Table of band gap, electron affinity and ionisation energy for sheets that contain sulfur

I ran r2SCAN calculations in VASP for 11 sheets that contain sulfur. The table gives their band gap, electron affinity and ionisation energy. The geometries come from an earlier relaxation with PBE+D3(BJ). That is not the method behind the values here.

| crystal | form | band gap (eV) | electron affinity (eV) | ionisation energy (eV) |
|---|---|---|---|---|
| SnS2 | turned 180°, S over a deeper S | 1.77 | 5.25 | 7.02 |
| ZrSnS4 | 2 layers | 0.50 | 6.38 | 6.88 |
| InS | single layer | 2.37 | 4.33 | 6.70 |
| Pd3P2S8 | single layer | 2.06 | 4.64 | 6.69 |
| ZrS2 | turned 180°, S over a deeper S | 1.35 | 5.32 | 6.67 |
| ZrHf2S6 | 2 layers | 1.40 | 5.26 | 6.66 |
| GaS | single layer | 2.87 | 3.69 | 6.57 |
| ZrHf2Se3S3 | single layer | 0.96 | 5.08 | 6.05 |
| GeS2 | 4 layers | 1.56 | 4.34 | 5.90 |
| MoSeS | single layer | 1.78 | 3.96 | 5.74 |
| W5Se4S6 | single layer | 1.94 | 3.65 | 5.58 |

The largest electron affinity belongs to ZrSnS4, with 6.38 eV. The smallest belongs to W5Se4S6, with 3.65 eV. Band gap and electron affinity mostly move in opposite directions. Where the band gap is larger, the electron affinity is usually smaller. Against this, InS has a larger band gap than W5Se4S6 (2.37 eV against 1.94 eV). Its electron affinity, 4.33 eV, is larger than that of W5Se4S6, 3.65 eV. SnS2 and MoSeS have nearly the same band gap, 1.77 eV and 1.78 eV. Their electron affinity differs clearly, 5.25 eV against 3.96 eV. 4 crystals in the table contain zirconium. Their mean electron affinity is 5.51 eV, against 4.27 eV for the others.